Calculated density and lattice parameter b of crystals of space group Cm

Using GPAW with revPBE, the density and lattice parameter b were calculated for each of 10 crystals of space group Cm, and the table records the results.

```
crystal       density (g/cm³)  b (Å)
Al6Ga2As7P               3.75   4.07
Ga8As7P                  4.79   4.09
AlIn3N4                  6.01   3.47
AlIn2AsP2                4.22   4.18
AlGaIn4As2P4             4.43   4.18
Al8As7P                  3.39   4.06
Al2Ga6As7P               4.45   4.08
GaIn2AsP2                4.64   4.19
Al5Ga3As7P               3.92   4.07
HfCd2SiO6                7.49   3.14
```

At one end of the range stood HfCd2SiO6, with a density of 7.49 g/cm³, the highest density in the table. At the other end stood Al8As7P, with 3.39 g/cm³. Knowing the lattice parameter b of a crystal in this set did not tell us much about its density. Taking only the 7 crystals that contain aluminium, we obtained a mean density of 4.31 g/cm³, compared with 5.64 g/cm³ for all others.